Crystals of space group Ibam that contain phosphorus: calculated lattice parameter b and lattice parameter c

The table below lists the lattice parameter b and lattice parameter c of 7 crystals of space group Ibam that contain phosphorus, calculated with PBE+U in VASP.

| crystal | b (Å) | c (Å) |
|---|---|---|
| KEu2GaP2 | 16.590 | 6.138 |
| Gd2V2Cr2P5 | 16.280 | 5.418 |
| NaEu2AlP2 | 13.055 | 6.174 |
| Eu2Cu3As2P2 | 12.019 | 5.920 |
| Eu2Cu2RuP4 | 11.856 | 5.830 |
| Eu2SnP2 | 11.819 | 6.265 |
| Eu2Cu3P4 | 11.815 | 5.900 |

Of all entries, Eu2SnP2 shows the largest lattice parameter c, 6.265 Å, and Gd2V2Cr2P5 the smallest, 5.418 Å. A comparison of the lattice parameter b with the lattice parameter c reveals no clear trend for the crystals listed.